Computed density, lattice parameter c and volume per atom across crystals of space group I4_1/a that contain selenium

Below are the density, lattice parameter c and volume per atom for 8 crystals of space group I4_1/a that contain selenium, calculated with PET-OMAD-S as implemented in UPET.

```json
[
  {"crystal": "CaSeO4", "density (g/cm³)": 4.13, "c (Å)": 11.585, "volume per atom (Å³)": 12.28},
  {"crystal": "CaMoSe4", "density (g/cm³)": 4.76, "c (Å)": 15.704, "volume per atom (Å³)": 26.25},
  {"crystal": "BaMoSe4", "density (g/cm³)": 4.99, "c (Å)": 17.189, "volume per atom (Å³)": 30.45},
  {"crystal": "SrWSe4", "density (g/cm³)": 5.69, "c (Å)": 16.291, "volume per atom (Å³)": 28.56},
  {"crystal": "ZrHfSe4", "density (g/cm³)": 6.87, "c (Å)": 13.427, "volume per atom (Å³)": 23.58},
  {"crystal": "WPbSe4", "density (g/cm³)": 7.02, "c (Å)": 16.245, "volume per atom (Å³)": 27.88},
  {"crystal": "HfSnSe4", "density (g/cm³)": 7.12, "c (Å)": 13.719, "volume per atom (Å³)": 23.83},
  {"crystal": "WAsSe4", "density (g/cm³)": 7.46, "c (Å)": 12.533, "volume per atom (Å³)": 21.32}
]
```

BaMoSe4 has the largest lattice parameter c in the table at 17.189 Å, while CaSeO4 has the smallest at 11.585 Å. There is no exception in this table: the crystals stand in the same order by lattice parameter c as by volume per atom.